Gap between filled and empty levels and maximum atomic spin moment for a set of point defects in crystals that contain oxygen

The 13 point defects in crystals that contain oxygen in the table are listed with their gap between filled and empty levels and maximum atomic spin moment. These were obtained from calculations with r2SCANh in VASP. The geometries come from an earlier relaxation with PBEsol.

```
crystal     crystal structure                                                              defect  gap between filled and empty levels (eV)  max. spin moment of an atom (μB)
Li3CrO4                Pmn2_1                                                             12.5% F                                     1.404                               1.8
Ba3Ta2NiO9              P-3m1                          O vacancy (next to 2 Ta), cell of 29 atoms                                     0.567                               1.7
V2NiTe2O10                P-1                 O vacancy (next to 1 Ni and 2 Te), cell of 29 atoms                                     1.383                               1.7
SiO2                   P3_121                                        Si vacancy, cell of 26 atoms                                     2.017                               0.8
ZrHfO4                 I4_1/a                                          Ta-doped, cell of 24 atoms                                     0.884                               0.7
YNbO4                    P2/c                                    H interstitial, cell of 25 atoms                                     0.756                               0.7
Si2SnO6                    C2                                           N-doped, cell of 36 atoms                                     2.307                               0.6
Li2TiO3                  Immm                                        Ti vacancy, cell of 29 atoms                                     0.000                               0.5
CoAgO2               P6_3/mmc                                          Mg-doped, cell of 32 atoms                                     0.258                               0.2
GeC3O8                     C2                                          Ga-doped, cell of 24 atoms                                     0.000                               0.2
Mg2SnO4                spinel                                          In-doped, cell of 28 atoms                                     0.000                               0.2
AlGaCu2O4               P-3m1  Cd-doped, −3% biaxial strain in the (0001) plane, cell of 32 atoms                                     0.355                               0.2
MgZnO2                  I-42d                    25% Li, +0.75% biaxial strain in the (001) plane                                     0.000                               0.2
```

Crystals with a larger gap between filled and empty levels mostly have a larger maximum atomic spin moment as well. N-doped Si2SnO6 and the O vacancy in Ba3Ta2NiO9 run against this tendency. N-doped Si2SnO6 has the larger gap between filled and empty levels, 2.307 eV against 0.567 eV, but its maximum atomic spin moment, 0.6 μB, is smaller than the 1.7 μB of the O vacancy in Ba3Ta2NiO9.